Calculated maximum atomic spin moments for crystals that contain oxygen

For 15 crystals that contain oxygen I computed the maximum atomic spin moments using r2SCAN+rVV10 as implemented in VASP. The values are collected below. Before these calculations I relaxed the structures with PBE. I did not calculate the mean atomic mass. It comes from the chemical formula alone.

| crystal | structure | mean atomic mass (u) | max. spin moment of an atom (μB) |
|---|---|---|---|
| LaTiBi2O6 | P3m1 | 70.1 | 0.9 |
| CrPtO2 | C2/m | 69.8 | 2.8 |
| Ba2TaFeO6 | Fm-3m | 60.7 | 4.1 |
| Ba2LaNi3O7 | Pmmm | 54.0 | 1.4 |
| Ba2CoMoO6 | Fm-3m | 52.6 | 2.7 |
| Sr2NiIrO6 | I4/m | 52.2 | 1.7 |
| NdAlO3 | cubic perovskite | 43.8 | 2.7 |
| Co2WMoO8 | P2 | 43.8 | 2.7 |
| Zr2FeCuO6 | R3 | 39.8 | 4.1 |
| YMn2O4 | I4_1/a | 37.5 | 3.3 |
| FeO | R-3m | 35.9 | 3.6 |
| ZrTi2NbO8 | P-1 | 34.0 | 0.4 |
| V2O3 | R-3c | 30.0 | 1.9 |
| ScFeO3 | R3c | 29.8 | 4.1 |
| MnO2 | P4_2nm | 29.0 | 2.7 |

The mean atomic mass hardly differs between V2O3 (30.0 u) and ScFeO3 (29.8 u), while the maximum atomic spin moment does, 1.9 μB against 4.1 μB. In this set the maximum atomic spin moment does not follow the mean atomic mass in any clear way. Mean maximum atomic spin moment: 4.0 μB over the 4 crystals that contain iron, 2.1 μB over the rest.